**Comparing magnesium vacancies by maximum atomic spin moment, maximum shift of a host atom, outward shift of the neighbours and maximum gap near the Fermi level**

Below you will find 10 magnesium vacancies. Their maximum atomic spin moment, maximum shift of a host atom, outward shift of the neighbours and maximum gap near the Fermi level were calculated with PBEsol, and VASP was the program used.

| crystal | crystal structure | defect | max. spin moment of an atom (μB) | max. shift of a host atom (Å) | mean outward shift of neighbours (Å) | max. gap near the Fermi level (eV) |
|---|---|---|---|---|---|---|
| Mg4TeSe3 | P-43m | Mg vacancy, cell of 31 atoms | 0.31 | 0.7 | -0.2 | 1.70 |
| MgSe | wurtzite | Mg vacancy, cell of 35 atoms | 0.25 | 0.1 | -0.1 | 2.32 |
| Mg2Ti3O8 | P6_3mc | Mg vacancy (6-fold site), cell of 25 atoms | 0.17 | 0.2 | 0.1 | 2.43 |
| Mg2TiO4 | Imma | Mg vacancy (4-fold site), cell of 27 atoms | 0.42 | 0.2 | 0.1 | 2.01 |
| MgAlInO4 | Imma | Mg vacancy, cell of 27 atoms | 0.43 | 0.2 | 0.1 | 2.25 |
| Mg4ZnCdO6 | P2/m | Mg vacancy (site 2 of 2), cell of 23 atoms | 0.30 | 0.2 | 0.2 | 2.30 |
| CaMgC2O6 | R-3 | Mg vacancy, cell of 39 atoms | 0.14 | 0.2 | 0.2 | 5.04 |
| CaMgO4 | P2_1/c | Mg vacancy, cell of 23 atoms | 0.20 | 0.3 | 0.2 | 3.22 |
| Mg2SiSnN4 | I-4 | Mg vacancy (site 1 of 2), cell of 31 atoms | 0.31 | 0.2 | 0.2 | 1.48 |
| Mg2P2O7 | C2/m | Mg vacancy, cell of 32 atoms | 0.18 | 0.8 | 0.4 | 5.60 |

A quick scan shows that the maximum atomic spin moment ranges from 0.14 μB for the Mg vacancy in CaMgC2O6 up to 0.43 μB for the Mg vacancy in MgAlInO4. Next, compare maximum atomic spin moment and maximum gap near the Fermi level. In this table, a larger maximum atomic spin moment usually goes along with a smaller maximum gap near the Fermi level. Looking closely, the Mg vacancy in MgAlInO4 and the Mg vacancy in Mg2SiSnN4 do not fit the pattern. The maximum atomic spin moment is 0.43 μB for the Mg vacancy in MgAlInO4 and 0.31 μB for the Mg vacancy in Mg2SiSnN4, while the maximum gap near the Fermi level is 2.25 eV for the Mg vacancy in MgAlInO4 and 1.48 eV for the Mg vacancy in Mg2SiSnN4, so the maximum gap near the Fermi level of the Mg vacancy in MgAlInO4 is larger.